## Crystals that contain ruthenium: formation energy and mean nearest-neighbour distance

So we have 9 crystals that contain ruthenium. For each, the table shows the formation energy and mean nearest-neighbour distance, calculated with PBEsol. The code was CP2K 2026.2.

```
crystal        structure  formation energy (eV/atom)  mean nearest-neighbour distance (Å)
NiRuW4              R-3m                      0.8363                               2.4919
CuPtIrRu            P3m1                      0.0669                               2.6255
PtRu3               Pmm2                      0.0329                               2.6563
NbCo2Ru           P4/mmm                     −0.1509                               2.6011
Ru2SiGe           Pmn2_1                     −0.3701                               2.4639
ZrRu6Si6          P6/mmm                     −0.4444                               2.4445
CoNi4Pt2RuSi8         Cm                     −0.5958                               2.3167
Al4NiCuRhRu           Pm                     −0.6634                               2.5330
VRuO4               Cmmm                     −1.7470                               1.9048
```

Which crystal has the largest mean nearest-neighbour distance? That's PtRu3, at 2.6563 Å. The smallest belongs to VRuO4, at 1.9048 Å. Put the mean nearest-neighbour distance next to the formation energy. Mostly, when one goes up, so does the other. But look at PtRu3 and NiRuW4. PtRu3 has the larger mean nearest-neighbour distance, 2.6563 Å against 2.4919 Å. Yet its formation energy is lower: 0.0329 eV/atom against 0.8363 eV/atom. Here's another one. Al4NiCuRhRu has the larger mean nearest-neighbour distance, 2.5330 Å against 2.4639 Å for Ru2SiGe. But its formation energy is lower: −0.6634 eV/atom against −0.3701 eV/atom.